Table 1 lists the density of states near the Fermi level, band gap and mean nearest-neighbour distance of 12 crystals that contain zinc, calculated at the PBEsol level with VASP.

| crystal | structure | DOS within 0.2 eV of the Fermi level (states/eV per atom) | band gap (eV) | mean nearest-neighbour distance (Å) |
|---|---|---|---|---|
| CaZn2SbAs | P3m1 | 0.0 | 0.0 | 2.67 |
| ZnGeAsP | R3m | 0.1 | 0.0 | 2.34 |
| ZnSn3S4 | Pm-3m | 0.2 | 0.0 | 2.79 |
| MgZnSn | half-Heusler | 0.2 | 0.0 | 2.75 |
| MgZnPd | Imma | 0.3 | 0.0 | 2.65 |
| ZnSnAsN | R3m | 0.3 | 0.0 | 2.16 |
| SrTiZn4Sb4 | P2/m | 0.5 | 0.0 | 2.76 |
| Mn2Zn4FePt | Pmmm | 0.6 | 0.0 | 2.61 |
| LuZn | CsCl type | 0.9 | 0.0 | 2.97 |
| Mn3ZnC | Pm-3m | 1.0 | 0.0 | 2.05 |
| ZnCo2Ni | P4/mmm | 1.3 | 0.0 | 2.45 |
| ErZnPb | half-Heusler | 2.3 | 0.0 | 2.88 |

The mean nearest-neighbour distance and the density of states near the Fermi level do not appear to be related in any systematic way here. Calculations with PBEsol usually underestimate band gaps relative to measurement.